Calculations with PBE in VASP supply the elastic constant C12, elastic constant C44, shear modulus and minimum optical phonon frequency of 13 crystals that contain hydrogen, which the following table sets side by side.

| crystal | structure | C12 (GPa) | C44 (GPa) | shear modulus (GPa) | min. optical phonon at Γ (cm⁻¹) |
|---|---|---|---|---|---|
| YH2Cl | P6/mmm | 31.1 | 5 | 23.9 | 24 |
| LaH2Cl | P6/mmm | 26.3 | 0 | 14.4 | -38 |
| LiScCoH5 | P4/nmm | 41.0 | 29 | 36.9 | 123 |
| LuH2Cl | P6/mmm | 34.7 | 8 | 29.2 | 38 |
| InH2F | P4/mmm | 12.8 | 11 | 26.5 | 70 |
| Sr2PH | P4/mmm | 30.6 | 14 | 26.3 | -30 |
| MgTlH3 | cubic perovskite | 25.5 | 36 | 28.5 | 77 |
| Ca2HN | P-3m1 | 39.4 | 8 | 23.3 | 174 |
| RbKH2 | R-3m | 6.7 | 10 | 9.6 | 65 |
| Rb2KScH6 | Fm-3m | 8.3 | 11 | 12.5 | -111 |
| CeCuSnH | P-3m1 | 57.8 | 60 | 46.4 | 81 |
| Ca2FeH6 | Fm-3m | 23.6 | 38 | 44.2 | 206 |
| CsRb3H2Br2 | I4/mmm | 4.6 | 4 | 6.5 | -57 |

Ca2FeH6 has the highest minimum optical phonon frequency in the table, 206 cm⁻¹, while Rb2KScH6 has the lowest, -111 cm⁻¹. Where the minimum optical phonon frequency is higher, the shear modulus tends to be higher too. Compare Ca2HN with LuH2Cl. The minimum optical phonon frequency is higher for Ca2HN, 174 cm⁻¹ against 38 cm⁻¹, and still the shear modulus of Ca2HN is lower: 23.3 GPa against 29.2 GPa. Another exception involves RbKH2 and Sr2PH. The minimum optical phonon frequency of RbKH2 is higher, at 65 cm⁻¹ compared with -30 cm⁻¹, but its shear modulus is lower: 9.6 GPa versus 26.3 GPa. The 3 crystals that contain rubidium have a mean minimum optical phonon frequency of -34 cm⁻¹, while the others average 72 cm⁻¹.

The phonon table follows a common convention: it writes imaginary frequencies as negative values. Any such value signals that the structure is not stable as it stands. These calculations do not show whether all of these crystals can actually be made, and some of them exist only on paper.